We calculate band gaps for 18 crystals of space group R3c with mBJ, using VASP 6.6.1, and list them below. A prior relaxation with PBEsol supplies the structures used here. Mean atomic masses come from the chemical formulas, not from the calculations.

```
crystal   mean atomic mass (u)  band gap (eV)
TiMnO3                   30.16          1.372
TiNiO3                   30.91          2.698
TiZnO3                   32.25          3.510
NaVS3                    34.02          0.487
YScO3                    36.37          5.801
ZnGeO3                   37.20          3.211
ScInO3                   41.55          4.794
CdTiO3                   41.65          3.523
ZnSnO3                   46.42          2.649
AlInS3                   47.60          2.760
Ag3PO3                   57.51          2.512
HfZnO3                   58.37          5.645
LuGaO3                   58.54          5.394
ScBiO3                   60.39          4.001
Ag3AsO3                  63.79          2.801
Ag3SbO3                  70.48          2.629
Ag3BiO3                  82.94          2.130
Ag3AsSe3                 90.78          0.965
```

In this set, mean atomic masses do not follow band gaps in any clear way. Crystals that contain oxygen (15 in the table) average 3.511 eV in band gap, against 1.404 eV for the others.